### Calculated elastic constant C44, elastic constant C33 and elastic constant C11 of crystals of four elements

I used MACE with MACE-MPA-0 to calculate the elastic constant C44, elastic constant C33 and elastic constant C11 of 18 crystals of four elements, and the table lists the results.

| crystal | structure | C44 (GPa) | C33 (GPa) | C11 (GPa) |
|---|---|---|---|---|
| HfTiVN3 | I4mm | 95 | 389.1 | 454 |
| Al4AsP3O16 | I-4 | 17 | 59.2 | 46 |
| CaLi4Se2I2 | P4/mmm | 11 | 27.8 | 34 |
| NaLiIn2O2 | P4/mmm | 26 | 280.2 | 111 |
| Ba2MnNiO6 | P4/mmm | 74 | 168.9 | 181 |
| Sc2GaInS6 | P-6m2 | 30 | 108.2 | 102 |
| YPbPTe | P4/mmm | 14 | 129.8 | 87 |
| Ca8ZnCdO10 | R-3m | 56 | 214.5 | 187 |
| Fe2Co2NiPt | P4mm | 129 | 249.8 | 233 |
| HfAl2SnO6 | P4/mmm | 128 | 314.7 | 315 |
| NbFeCo3Cu3 | P-4m2 | 94 | 228.7 | 224 |
| CaLu2ZrCu4 | R-3m | 32 | 91.3 | 127 |
| Zn2Cd2SO3 | P4/mmm | 29 | 130.8 | 189 |
| Mn3Co3Sb2As | P-62m | 47 | 165.3 | 169 |
| Rb3Cr2AgO8 | P-3m1 | 5 | 57.8 | 34 |
| Al4BiAs3O12 | R3m | 6 | 147.5 | 242 |
| CrAgSeS | R3m | 18 | 139.6 | 93 |
| ZnSn2PbO6 | R3 | 54 | 209.7 | 240 |

As a tendency, the elastic constant C33 and the elastic constant C11 rise together: the crystals whose elastic constant C33 is higher are mostly those whose elastic constant C11 is higher. NaLiIn2O2 does not fit this tendency: its elastic constant C33 is higher than that of Al4BiAs3O12 (280.2 GPa against 147.5 GPa), yet its elastic constant C11 is lower (111 GPa against 242 GPa).